Computed maximum atomic spin moment and band gap for crystals with the spinel structure that contain oxygen

The table lists the maximum atomic spin moment and band gap of 8 crystals with the spinel structure that contain oxygen, calculated with LDA in CP2K. The geometries used here came from an earlier relaxation with PBE. The mean atomic mass came from the formula, not from the calculations.

```json
[
  {"crystal": "MnAl2O4", "max. spin moment of an atom (μB)": 4.69, "mean atomic mass (u)": 24.70, "band gap (eV)": 2.189},
  {"crystal": "CdFe2O4", "max. spin moment of an atom (μB)": 4.11, "mean atomic mass (u)": 41.16, "band gap (eV)": 0.000},
  {"crystal": "MnFe2O4", "max. spin moment of an atom (μB)": 3.89, "mean atomic mass (u)": 32.95, "band gap (eV)": 0.000},
  {"crystal": "MgCr2O4", "max. spin moment of an atom (μB)": 3.06, "mean atomic mass (u)": 27.47, "band gap (eV)": 0.906},
  {"crystal": "Al2CoO4", "max. spin moment of an atom (μB)": 2.60, "mean atomic mass (u)": 25.27, "band gap (eV)": 0.548},
  {"crystal": "Co2SiO4", "max. spin moment of an atom (μB)": 2.60, "mean atomic mass (u)": 29.99, "band gap (eV)": 0.000},
  {"crystal": "Ni2SiO4", "max. spin moment of an atom (μB)": 1.54, "mean atomic mass (u)": 29.92, "band gap (eV)": 0.535},
  {"crystal": "Al2CuO4", "max. spin moment of an atom (μB)": 0.62, "mean atomic mass (u)": 25.93, "band gap (eV)": 0.000}
]
```

A higher mean atomic mass tended to go with a smaller band gap. One exception was Ni2SiO4: its mean atomic mass was higher than that of Al2CuO4 (29.92 u against 25.93 u), yet its band gap was larger (0.535 eV against 0.000 eV).